## Crystals with the rutile structure: lattice parameter c and density

Here we have 9 crystals with the rutile structure, and for each one the lattice parameter c and density were calculated with rev-vdW-DF2, using VASP 6.6.1.

```
crystal  c (Å)  density (g/cm³)
IrO2     3.190             11.5
TeI2     4.088              4.5
MgC2     4.931              2.1
MoO2     3.187              6.2
TeCl2    3.739              2.9
GeO2     2.930              5.9
MgGe2    5.253              3.7
SI2      3.768              4.3
CuO2     2.982              5.5
```

Looking across the table, a larger lattice parameter c tends to come with a lower density. The tendency does not hold for every pair. IrO2 has the larger lattice parameter c (3.190 Å against 2.930 Å for GeO2), yet its density of 11.5 g/cm³ is higher than that of GeO2, at 5.9 g/cm³. Likewise, if you compare TeI2 with TeCl2, you find that the lattice parameter c of TeI2 is larger, at 4.088 Å versus 3.739 Å, but the density of TeI2 (4.5 g/cm³) is higher than that of TeCl2 (2.9 g/cm³). The mean density is 7.3 g/cm³ for the 4 crystals that contain oxygen and 3.5 g/cm³ for all the rest. Of all the crystals here, the density is highest for IrO2 (11.5 g/cm³) and lowest for MgC2 (2.1 g/cm³). IrO2 and MoO2 have nearly the same lattice parameter c, 3.190 Å and 3.187 Å, yet their densities are clearly apart, at 11.5 g/cm³ and 6.2 g/cm³.